Below are the mean nearest-neighbour distance, formation energy and density of 9 crystals of space group R-3m, all calculated with PET-OMat-S in UPET 0.3.1.

```
crystal    mean nearest-neighbour distance (Å)  formation energy (eV/atom)  density (g/cm³)
Hf4C3N                                   2.287                     -1.2597             12.9
PdRh                                     2.697                      0.0232             11.9
FeNi6Pt                                  2.492                     -0.0711             10.8
CoMo3                                    2.672                      0.2130              9.8
Ce2AsN                                   2.671                     -1.3492              7.4
Ge2Pb3Te5                                3.130                     -0.2646              7.3
ZnAlGa                                   2.599                      0.0413              4.9
ZnAl4                                    2.820                      0.0054              3.5
Al6Ni                                    2.679                     -0.1271              3.4
```

The mean nearest-neighbour distance and the formation energy don't seem to be related in any clear way here. CoMo3 has the highest formation energy in the table, at 0.2130 eV/atom, and Ce2AsN the lowest, at -1.3492 eV/atom.